**Crystals that contain copper: density of states near the Fermi level and Fermi velocity**

The density of states near the Fermi level and Fermi velocity of 10 crystals that contain copper were calculated with Elk 10.4.9 at the PBE+SOC level and are collected in the table. The geometries used here come from an earlier relaxation with PBEsol. The mean atomic mass follows from the formula alone and needs no calculation.

```json
[
  {"crystal": "Zn2CuAu (Heusler)", "mean atomic mass (u)": 97.82, "DOS within 0.2 eV of the Fermi level (states/eV per atom)": 0.2, "mean Fermi velocity (×10⁵ m/s)": 13.4},
  {"crystal": "In2Cu (CdI2 type)", "mean atomic mass (u)": 97.73, "DOS within 0.2 eV of the Fermi level (states/eV per atom)": 0.3, "mean Fermi velocity (×10⁵ m/s)": 11.1},
  {"crystal": "InCu2 (P6/mmm)", "mean atomic mass (u)": 80.64, "DOS within 0.2 eV of the Fermi level (states/eV per atom)": 0.2, "mean Fermi velocity (×10⁵ m/s)": 11.1},
  {"crystal": "LiCu2 (P6/mmm)", "mean atomic mass (u)": 44.68, "DOS within 0.2 eV of the Fermi level (states/eV per atom)": 0.3, "mean Fermi velocity (×10⁵ m/s)": 9.9},
  {"crystal": "LuInCu2 (Heusler)", "mean atomic mass (u)": 104.22, "DOS within 0.2 eV of the Fermi level (states/eV per atom)": 0.3, "mean Fermi velocity (×10⁵ m/s)": 7.1},
  {"crystal": "CuPt (WC type)", "mean atomic mass (u)": 129.31, "DOS within 0.2 eV of the Fermi level (states/eV per atom)": 0.4, "mean Fermi velocity (×10⁵ m/s)": 6.7},
  {"crystal": "YCu (CsCl type)", "mean atomic mass (u)": 76.23, "DOS within 0.2 eV of the Fermi level (states/eV per atom)": 0.6, "mean Fermi velocity (×10⁵ m/s)": 5.8},
  {"crystal": "LaCu2 (P6/mmm)", "mean atomic mass (u)": 88.67, "DOS within 0.2 eV of the Fermi level (states/eV per atom)": 0.6, "mean Fermi velocity (×10⁵ m/s)": 5.4},
  {"crystal": "CoCu (WC type)", "mean atomic mass (u)": 61.24, "DOS within 0.2 eV of the Fermi level (states/eV per atom)": 1.0, "mean Fermi velocity (×10⁵ m/s)": 2.9},
  {"crystal": "CuRh (WC type)", "mean atomic mass (u)": 83.23, "DOS within 0.2 eV of the Fermi level (states/eV per atom)": 1.5, "mean Fermi velocity (×10⁵ m/s)": 2.6}
]
```

The mean density of states near the Fermi level is 0.3 states/eV per atom for the 3 crystals that contain indium and 0.7 states/eV per atom for the others. The Fermi velocity generally runs against the density of states near the Fermi level: where one is higher, the other is usually lower.